Here I have collected volume per atom and effective electron mass for 11 crystals that contain calcium. All values were calculated with PBE, using SIESTA 5.4.2.

```
crystal,volume per atom (Å³),electron mass (mₑ)
CaMgFeH6 (F-43m),8.5,0.910
CaZrO3 (P4mm),14.5,0.684
Ca2ZrTiO6 (Fm-3m),12.9,0.582
CaSnBi2O6 (R-3),15.8,0.552
SrCa2Zr3O9 (P4/mmm),14.3,0.507
Na2Ca2SbAs (P4mm),32.9,0.455
Na3CaYSe4 (P-43m),31.5,0.418
Ca3ZrSn2O9 (Cmmm),13.9,0.281
Ca2Zn3O5 (Immm),12.4,0.279
CaSnO3 (cubic perovskite),13.7,0.166
SrCaSn2O6 (P4/mmm),14.0,0.152
```

There is no clear link between effective electron mass and volume per atom in this set.